## Crystals that contain hydrogen and their density, volume per atom and Debye temperature

The density, volume per atom and Debye temperature in this table came from MACE-MPA-0 calculations run in MACE, one for each of the 16 crystals that contain hydrogen.

| crystal | structure | density (g/cm³) | volume per atom (Å³) | elastic Debye temperature (K) |
|---|---|---|---|---|
| Ca2OsH6 | Fm-3m | 4.79 | 10.643 | 439 |
| YTi2CoH6 | Amm2 | 4.82 | 8.600 | 499 |
| CrH2 | fluorite | 5.18 | 5.770 | 684 |
| VH2 | fluorite | 4.71 | 6.228 | 724 |
| NiH | rock salt | 7.67 | 6.466 | 500 |
| NbH2 | fluorite | 6.68 | 7.864 | 496 |
| CdGeH2O4 | Pm | 5.52 | 9.440 | 498 |
| NiPdH4S2O10 | P-1 | 3.26 | 11.138 | 362 |
| TaCrH | Amm2 | 12.23 | 10.584 | 392 |
| RbMgHBr2 | Pmmm | 3.57 | 25.151 | 252 |
| LiCuH2 | I-42d | 3.45 | 8.724 | 447 |
| SrGaGeH | P3m1 | 5.00 | 19.182 | 313 |
| TiCdH2O4 | Pm | 4.70 | 9.991 | 493 |
| TbH2 | fluorite | 7.48 | 11.911 | 403 |
| Na3NbH6O7 | R3 | 2.60 | 10.498 | 408 |
| MgZnH4Se2O10 | P-1 | 3.35 | 11.350 | 396 |

As a tendency rather than a strict rule, the crystals with the higher Debye temperatures had the smaller volumes per atom. Take TbH2 and NiPdH4S2O10. TbH2 had a higher Debye temperature (403 K vs. 362 K) but a larger volume per atom (11.911 Å³ vs. 11.138 Å³), which went against the trend.